### Calculated formation energy and volume per atom of crystals of four elements

The values in this table come from vdW-DF2 calculations in VASP 6.6.1 and cover the formation energy and volume per atom of 9 crystals of four elements. We take the mean atomic mass from the formula, not from the calculations.

| crystal | formation energy (eV/atom) | volume per atom (Å³) | mean atomic mass (u) |
|---|---|---|---|
| Cs2Rb2Br2O (I4/mmm) | -1.68 | 43.351 | 88 |
| Rb2K2Br2O (I4/mmm) | -1.78 | 34.756 | 61 |
| Rb2Li2Br2O (I4/mmm) | -1.80 | 25.734 | 52 |
| Mg3ZnSe2S2 (Cmm2) | -1.41 | 25.087 | 45 |
| Mg3ZnSe2S2 (Pm) | -1.41 | 25.072 | 45 |
| Sr2LaNbO6 (Fm-3m) | -3.33 | 16.863 | 50 |
| ZrNb3Al2C2 (P3m1) | -0.57 | 15.976 | 56 |
| Sr2ScNbO6 (Fm-3m) | -3.53 | 14.075 | 41 |
| Mg3ZnC4N8 (R-3m) | -0.69 | 11.382 | 19 |

Across these crystals, knowing the volume per atom tells little about the formation energy. The formation energy ranges from -3.53 eV/atom for Sr2ScNbO6 to -0.57 eV/atom for ZrNb3Al2C2.

Whether each of these crystals can actually be made lies outside what such calculations show, and some exist only on paper.